Listed below are 7 point defects in crystals that contain indium with their maximum atomic orbital moment and maximum atomic spin moment, as obtained from PBEsol+SOC calculations in VASP. The crystal structures used here had been relaxed beforehand with r2SCAN.

| crystal | crystal structure | defect | max. orbital moment of an atom (μB) | max. spin moment of an atom (μB) |
|---|---|---|---|---|
| InCuSe2 | I-42d | 25% Ni | 0.132 | 0.7 |
| Sr2In2O5 | Ima2 | P-doped, cell of 36 atoms | 0.000 | 0.3 |
| InHgAsSe | R3m | Ti-doped, cell of 28 atoms | 0.018 | 0.7 |
| TaInO4 | P2/c | Ge-doped, cell of 24 atoms | 0.001 | 0.3 |
| In2O3 | R-3c | 25% Li | 0.003 | 0.3 |
| GaInO3 | P6_3/mmc | Co-doped, cell of 40 atoms | 0.011 | 1.7 |
| In2Pt | antifluorite | Mn-doped, cell of 24 atoms | 0.030 | 3.3 |

A tendency is seen for the maximum atomic spin moment to be larger where the maximum atomic orbital moment is larger. Against this tendency, the maximum atomic spin moment of InCuSe2 with 25% Ni (0.7 μB) is smaller than that of Co-doped GaInO3 (1.7 μB), even though the maximum atomic orbital moment of InCuSe2 with 25% Ni (0.132 μB) is larger than that of Co-doped GaInO3 (0.011 μB). Of all entries, InCuSe2 with 25% Ni has the largest maximum atomic orbital moment, at 0.132 μB, and P-doped Sr2In2O5 the smallest, at 0.000 μB.